### Computed lattice parameter a and elastic constant C13 across crystals of space group P-4m2

The table lists lattice parameter a and elastic constant C13 for 14 crystals of space group P-4m2. All values were obtained from vdW-DF-cx calculations in SIESTA.

```
crystal     a (Å)  C13 (GPa)
HfSnC2      3.594     107.49
Si3Sn       4.063      47.97
AlTlSb2     4.553      32.70
Cu2AsF      2.940      83.26
GeSnPb2     4.663      30.87
Si3Ge       3.921      53.99
In2SbP      4.421      39.52
Al2SbAs     4.215      44.00
GaAgTe2     4.350      53.65
Al3CuP2Te2  4.067      53.44
GaTlSb2     4.544      29.85
Al3CuP2Se2  3.919      60.45
HfSiC2      3.305     131.75
AgGaS2      3.749      60.57
```

A higher elastic constant C13 mostly goes with a smaller lattice parameter a, though not in every case. For GaAgTe2 and Si3Sn, the trend is reversed: 53.65 GPa against 47.97 GPa in elastic constant C13, but 4.350 Å against 4.063 Å in lattice parameter a, so the lattice parameter a of GaAgTe2 is larger. The 4 crystals that contain antimony have a mean elastic constant C13 of 36.52 GPa, the others 68.34 GPa. Across the set, elastic constant C13 spans 29.85 GPa (GaTlSb2) to 131.75 GPa (HfSiC2).